The following table collects calculated values of the maximum atomic spin moment, change in volume per atom and distance to the site's neighbours for 6 point defects in crystals that contain carbon. Each value was obtained with r2SCAN, as implemented in VASP.

```
crystal	crystal structure	defect	max. spin moment of an atom (μB)	change in volume (%)	mean distance to neighbours (Å)
CoCO3	R-3c	12.5% B	2.79	-0.8	1.38
SiCO4	I4_1md	P-doped, cell of 24 atoms	0.27	3.6	1.59
CdCO3	R-3c	25% B	0.24	0.3	1.36
Si3SnC4	P-43m	B-doped, cell of 32 atoms	0.21	1.3	2.04
SiC	P6_3mc	Na-doped, cell of 32 atoms	0.18	2.8	2.22
SnC	zinc blende	Bi-doped, cell of 32 atoms	0.12	1.8	2.35
```

The distance to the site's neighbours ranges from 1.36 Å for CdCO3 with 25% B to 2.35 Å for Bi-doped SnC. Where the distance to the site's neighbours is larger, the maximum atomic spin moment is mostly smaller. The tendency does not hold for CoCO3 with 12.5% B and CdCO3 with 25% B: CoCO3 with 12.5% B has the larger distance to the site's neighbours, 1.38 Å against 1.36 Å, but a larger maximum atomic spin moment, 2.79 μB against 0.24 μB. A mean distance to the site's neighbours of 1.44 Å is found for the 3 crystals that contain oxygen. The rest of the table gives a mean of 2.20 Å.